## Transverse speed of sound and linear thermal expansion coefficient at 300 K across crystals that contain tellurium

This entry collects transverse speed of sound and linear thermal expansion coefficient at 300 K of 8 crystals that contain tellurium. We calculated everything with PBEsol, using VASP.

```
crystal	transverse speed of sound (km/s)	linear thermal expansion at 300 K (×10⁻⁶/K)
La4P3Te (Pm-3m)	2.740	10
Sr4TeSe3 (Pm-3m)	2.386	15
BaSrTe2 (P4/mmm)	1.954	15
Mg4Te3Se (Cm)	1.790	3
Mg3CdTe4 (P-43m)	1.674	4
HfTeS (F-43m)	1.665	11
Tl2Bi2TeSe3 (Cm)	1.621	20
PdTe (NiAs type)	1.603	12
```

Sorting by transverse speed of sound leaves the linear thermal expansion coefficient at 300 K column without any clear trend.